Calculated electron affinity, ionisation energy and band gap of films with (0001) faces

Table entries give the electron affinity, ionisation energy and band gap for 9 films with (0001) faces. These values come from LDA calculations carried out in SIESTA. Before these calculations, all structures were relaxed with PBEsol.

```
crystal           crystal structure                     film  electron affinity (eV)  ionisation energy (eV)  band gap (eV)
SiO2(0001)                        –   13 Å, O at the surface                    4.90                   8.699           3.80
Si7S2O12(0001)                    –   13 Å, S at the surface                    4.29                   7.130           2.84
TiZnO3(0001)                    R-3                    9.2 Å                    3.50                   6.670           3.17
GaInO3(0001)                    R-3                   18.8 Å                    4.85                   6.578           1.73
Si7Se2O12(0001)                   –  13 Å, Se at the surface                    4.25                   6.569           2.32
Ge3N4(0001)                       –    8 Å, N at the surface                    5.43                   6.106           0.68
Si3N4(0001)                  P6_3/m                    7.3 Å                    4.20                   5.961           1.76
ScInO3(0001)                    R-3                    4.8 Å                    3.41                   5.696           2.28
Ge15Sb2N18(0001)                  –   8 Å, Sb at the surface                    4.49                   5.204           0.71
```

The band gap ranges from 0.68 eV for Ge3N4(0001) to 3.80 eV for SiO2(0001). A larger band gap usually goes together with a higher ionisation energy in this table. ScInO3(0001) and GaInO3(0001) run against this tendency. ScInO3(0001) has the larger band gap (2.28 eV against 1.73 eV), yet its ionisation energy is lower (5.696 eV against 6.578 eV). Averaged over the 6 crystals that contain oxygen, the band gap is 2.69 eV. The remaining crystals average 1.05 eV.